**Films that contain boron: ionisation energy and mean nearest-neighbour distance**

Here we compare 17 films that contain boron. For each one the table gives the ionisation energy and mean nearest-neighbour distance. The values come from PBEsol calculations in GPAW.

```
crystal          crystal structure    film  ionisation energy (eV)  mean nearest-neighbour distance (Å)
BN(11-20)                 wurtzite   6.4 Å                    6.53                               1.4900
AlBN2(11-20)                  P3m1  12.8 Å                    4.52                               1.5813
B2PN(11-20)                   P3m1   4.3 Å                    5.39                               1.5958
CuBS2(110)                   I-42d   7.0 Å                    5.39                               1.9667
InB2P3(100)                   Imm2   3.4 Å                    5.51                               1.9865
Al2B3P5(010)                    Cm   6.8 Å                    5.49                               2.0194
AlB3As2P2(010)                  Cm   8.5 Å                    5.18                               2.0324
BAs(110)               zinc blende   8.4 Å                    5.20                               2.0328
AlBP2(11-20)                  P3m1   7.0 Å                    5.24                               2.0368
InBP2(11-20)                  P3m1   7.2 Å                    4.85                               2.0859
InBAsP(11-20)                 P3m1   7.4 Å                    4.89                               2.1066
AlBBiAs(11-20)                 R3m   5.9 Å                    4.48                               2.1448
GaBSbAs(11-20)                 R3m   3.8 Å                    5.16                               2.1572
Al2BAs3(11-20)                P3m1   9.5 Å                    5.02                               2.2449
GaInBAs3(11-20)               P3m1   5.8 Å                    4.67                               2.2538
AlInBAs3(100)                 Imm2   3.8 Å                    4.50                               2.2558
CsBSe3(001)                 P2_1/c  11.8 Å                    4.63                               2.3386
```

BN(11-20) shows the smallest mean nearest-neighbour distance, 1.4900 Å. CsBSe3(001) shows the largest, 2.3386 Å. The ionisation energy and the mean nearest-neighbour distance tend to move in opposite directions. A higher ionisation energy usually goes with a smaller mean nearest-neighbour distance. An exception is AlBP2(11-20) against AlBN2(11-20): AlBP2(11-20) has the higher ionisation energy of the two (5.24 eV against 4.52 eV), yet its mean nearest-neighbour distance of 2.0368 Å is larger than that of AlBN2(11-20) (1.5813 Å). A similar ionisation energy does not mean a similar mean nearest-neighbour distance. AlBN2(11-20) has 4.52 eV and AlInBAs3(100) has 4.50 eV, but the mean nearest-neighbour distance is 1.5813 Å for AlBN2(11-20) and 2.2558 Å for AlInBAs3(100).